Using the unnamed code at the r2SCAN level, we calculated the density of states near the Fermi level, change in volume per atom and distance to the site's neighbours of 10 point defects in crystals that contain molybdenum. The results are tabulated below.

```
crystal,crystal structure,defect,DOS within 0.4 eV of the Fermi level (states/eV per atom),change in volume (%),mean distance to neighbours (Å)
WMo2,C2/m,4.17% Pb,0.497,1.178,2.826
W2Mo3Si3,Ibam,"Bi-doped, cell of 32 atoms",0.579,3.189,2.716
Al5Mo,P6_322,25% Mn,0.218,-1.663,2.728
TaMoN2,P-3m1,4.17% P,0.393,2.382,2.362
Mo,bcc,6.25% W,0.614,-0.028,2.731
Ti4Mo4C5,Cm,"Hf-doped, cell of 26 atoms",0.488,1.135,2.248
W2MoSi6,C2/m,"Bi-doped, cell of 45 atoms",0.116,2.270,2.742
ZrMoN2,P-6m2,12.5% W,0.389,0.053,2.099
CrMo3N4,P-3m1,"Al-doped, cell of 32 atoms",0.424,0.200,2.037
MoSiC2,P6_3mc,"Al-doped, cell of 32 atoms",0.407,0.838,2.001
```

Of the crystals listed, Bi-doped W2Mo3Si3 has the largest change in volume per atom (3.189 %) and Al5Mo with 25% Mn the smallest (-1.663 %). The distance to the site's neighbours does not appear to follow the change in volume per atom in any consistent way here.